Computed band gaps of crystals of space group R3

For 7 crystals of space group R3 I calculated the band gaps with r2SCAN+rVV10, running the calculations in VASP. The results are in the table that follows. All structures come from an earlier relaxation with PBEsol. The mean atomic mass is not a result of the calculations. It follows from the formula. Whether all of these crystals can be made is not something these calculations reveal, and some exist only on paper.

| crystal | band gap (eV) | mean atomic mass (u) |
|---|---|---|
| Al4GaIn3O12 | 3.409 | 36 |
| AlGaIn2O6 | 2.792 | 42 |
| Co3PdSi4 | 0.000 | 49 |
| AlGaIn2S6 | 1.599 | 52 |
| Co3RuSi3Ge | 0.000 | 54 |
| AlGaIn2Se6 | 0.219 | 80 |
| GePb6C5 | 0.000 | 115 |

The series AlGaIn2O6 2.792 eV, AlGaIn2S6 1.599 eV, AlGaIn2Se6 0.219 eV differs in a single element, taken from successive rows of one group, and the band gap shrinks from each member to the next. A higher mean atomic mass usually goes with a smaller band gap here.

The tendency does not hold for AlGaIn2Se6 and Co3PdSi4. The mean atomic mass of AlGaIn2Se6 is 80 u and that of Co3PdSi4 is 49 u, but the band gap of AlGaIn2Se6, 0.219 eV, is larger than the 0.000 eV of Co3PdSi4. The mean band gap is 2.005 eV for the 4 crystals that contain indium and 0.000 eV for all other crystals here.